# The density of states near the Fermi level and maximum atomic spin moment of some point defects in crystals that contain cobalt

The table gives calculated values for 15 point defects in crystals that contain cobalt. It shows the density of states near the Fermi level and maximum atomic spin moment. We used PBEsol in SIESTA 5.4.2 for all of them. The relaxation of the structures was done beforehand, with PBE.

| crystal | crystal structure | defect | DOS within 0.4 eV of the Fermi level (states/eV per atom) | max. spin moment of an atom (μB) |
|---|---|---|---|---|
| Mn3Co3Pt2 | P4mm | 25% Au | 1.028 | 3.69 |
| MnCoSb | half-Heusler | Ni-doped, cell of 24 atoms | 0.601 | 3.48 |
| Mn2FeCo3Ni6 | Pmm2 | 16.7% Li | 1.105 | 3.19 |
| MnCo4Ni3 | P-4m2 | 16.7% Cu | 1.193 | 2.90 |
| Mn2Co21B6 | Fm-3m | Mn-on-Co antisite (12-fold site), cell of 29 atoms | 1.229 | 2.84 |
| Fe7Co | Im-3m | Fe-on-Co antisite, cell of 32 atoms | 0.805 | 2.45 |
| CoNiO2 | R-3m | Sb-doped, cell of 28 atoms | 0.706 | 2.28 |
| CoPd3 | Cu3Au type | Pd-on-Co antisite, cell of 32 atoms | 1.429 | 2.11 |
| CoNiRu | P3m1 | 11.1% Au | 1.442 | 1.65 |
| CoNiCu4 | R-3m | Cu-on-Ni antisite, cell of 24 atoms | 1.015 | 1.52 |
| Zr2Co21B6 | Fm-3m | O interstitial, cell of 30 atoms | 1.063 | 1.48 |
| LiCo2O4 | P2/m | Co vacancy (site 1 of 2), cell of 27 atoms | 0.543 | 0.74 |
| TaNbCo4 | F-43m | Ta vacancy, cell of 23 atoms | 1.468 | 0.35 |
| Al6Co5Ru | P4/mmm | Al-on-Co antisite (site 2 of 3), cell of 24 atoms | 0.476 | 0.09 |
| Co3S4 | Fd-3m | Ga-doped, cell of 28 atoms | 0.618 | 0.01 |

In this table, the density of states near the Fermi level and the maximum atomic spin moment do not seem to be related. Mn3Co3Pt2 with 25% Au and the Cu-on-Ni antisite in CoNiCu4 have almost the same density of states near the Fermi level, 1.028 states/eV per atom and 1.015 states/eV per atom. But their maximum atomic spin moment is clearly different: 3.69 μB for Mn3Co3Pt2 with 25% Au and 1.52 μB for the Cu-on-Ni antisite in CoNiCu4.